### Density, mean nearest-neighbour distance and density of states near the Fermi level in a set of crystals of space group P4/mmm

Below are density, mean nearest-neighbour distance and density of states near the Fermi level for 13 crystals of space group P4/mmm. They come from calculations with PW91, carried out in GPAW 26.7.0. The mean atomic mass is not a calculated result. It follows directly from the formula.

```
crystal  density (g/cm³)  mean nearest-neighbour distance (Å)  DOS within 0.2 eV of the Fermi level (states/eV per atom)  mean atomic mass (u)
NiRu                10.7                                 2.59                                                       1.39                 79.88
TiRh                 8.3                                 2.71                                                       1.26                 75.39
TiGa                 6.2                                 2.81                                                       0.73                 58.80
TaVC2               10.3                                 2.17                                                       0.51                 63.98
LiMg                 1.3                                 2.98                                                       0.41                 15.62
TaNbC2              11.0                                 2.24                                                       0.34                 74.47
LiBi                 7.4                                 3.20                                                       0.34                107.96
InCu6Sn              8.8                                 2.74                                                       0.30                 76.85
AgBiSe2              7.8                                 2.88                                                       0.28                118.70
LiAs                 4.1                                 2.85                                                       0.26                 40.93
HfTiC2               9.0                                 2.25                                                       0.15                 62.59
YScAs2               5.2                                 2.83                                                       0.11                 70.93
YScP2                3.9                                 2.75                                                       0.11                 48.95
```

LiBi has the largest mean nearest-neighbour distance here, at 3.20 Å, and TaVC2 the smallest, at 2.17 Å. There is a tendency for the mean nearest-neighbour distance to go down as the density goes up, with some exceptions. Compare LiBi and YScP2: density 7.4 g/cm³ and 3.9 g/cm³, mean nearest-neighbour distance 3.20 Å and 2.75 Å. Here the crystal with the higher density has the larger mean nearest-neighbour distance, against the trend.